Below, 12 crystals that contain manganese are compared by their Fermi velocity and degree of spin polarisation near the Fermi level, each calculated with LDA (VWN) as implemented in FLEUR. The crystal structures had been relaxed beforehand with PBEsol.

<table>
<tr><th>crystal</th><th>structure</th><th>mean Fermi velocity (×10⁵ m/s)</th><th>degree of spin polarisation (%)</th></tr>
<tr><td>MnCoPdPt</td><td>P4mm</td><td>2.81</td><td>54</td></tr>
<tr><td>MnAu</td><td>CsCl type</td><td>5.49</td><td>54</td></tr>
<tr><td>MnPt3</td><td>Cu3Au type</td><td>3.85</td><td>34</td></tr>
<tr><td>MnBiSeS</td><td>P3m1</td><td>3.72</td><td>27</td></tr>
<tr><td>LaMnAu2</td><td>P4/mmm</td><td>4.25</td><td>26</td></tr>
<tr><td>MnCoNi2</td><td>F-43m</td><td>1.39</td><td>23</td></tr>
<tr><td>MnS</td><td>NiAs type</td><td>2.48</td><td>22</td></tr>
<tr><td>LaMnCu2</td><td>P4/mmm</td><td>4.02</td><td>22</td></tr>
<tr><td>MnAs</td><td>NiAs type</td><td>3.17</td><td>20</td></tr>
<tr><td>MnPt</td><td>R-3m</td><td>3.32</td><td>14</td></tr>
<tr><td>MnPt</td><td>P4/mmm</td><td>4.23</td><td>5</td></tr>
<tr><td>MnBi</td><td>NiAs type</td><td>5.21</td><td>2</td></tr>
</table>

Knowing the Fermi velocity of a crystal here tells us little about its degree of spin polarisation near the Fermi level. Compare LaMnAu2 (Fermi velocity 4.25 ×10⁵ m/s, degree of spin polarisation near the Fermi level 26 %) with MnPt (P4/mmm) (Fermi velocity 4.23 ×10⁵ m/s, degree of spin polarisation near the Fermi level 5 %): nearly equal in Fermi velocity, yet clearly apart in degree of spin polarisation near the Fermi level.